Point defects in crystals that contain indium, calculated outward shift of the neighbours, defect formation energy and maximum shift of a host atom

The table lists the outward shift of the neighbours, defect formation energy and maximum shift of a host atom of 8 point defects in crystals that contain indium, calculated with MACE-MPA-0 in MACE.

\begin{tabular}{lrrrrr}
\hline
crystal & crystal structure & defect & mean outward shift of neighbours (Å) & defect formation energy (eV) & max. shift of a host atom (Å) \\
\hline
AlIn5Sb6 & Pmm2 & In-on-Sb antisite (site 3 of 4), cell of 24 atoms & 0.0 & 0.88 & 0.057 \\
GaInSbAs & R3m & In vacancy, cell of 27 atoms & -0.3 & 1.58 & 0.324 \\
Ga2In3As5 & Imm2 & In vacancy (site 1 of 2), cell of 29 atoms & -0.3 & 1.97 & 0.401 \\
In4Sb2AsP & R3m & P-on-As antisite, cell of 32 atoms & -0.1 & 0.12 & 0.129 \\
In4SbP3 & P3m1 & Sb-on-In antisite (site 3 of 4), cell of 32 atoms & 0.1 & 1.26 & 0.080 \\
Al2GaInN4 & Pm & Al-on-In antisite, cell of 32 atoms & -0.2 & -3.52 & 0.206 \\
GaInAs2 & Cm & In-on-Ga antisite (site 1 of 3), cell of 24 atoms & 0.1 & 0.22 & 0.126 \\
Ga2InSb3 & P3m1 & Ga-on-In antisite, cell of 24 atoms & -0.1 & -0.14 & 0.148 \\
\hline
\end{tabular}

Of these crystals, the In vacancy in Ga2In3As5 has the highest defect formation energy, at 1.97 eV, and the Al-on-In antisite in Al2GaInN4 the lowest defect formation energy, at -3.52 eV. In this table, the outward shift of the neighbours does not follow the defect formation energy in any clear way.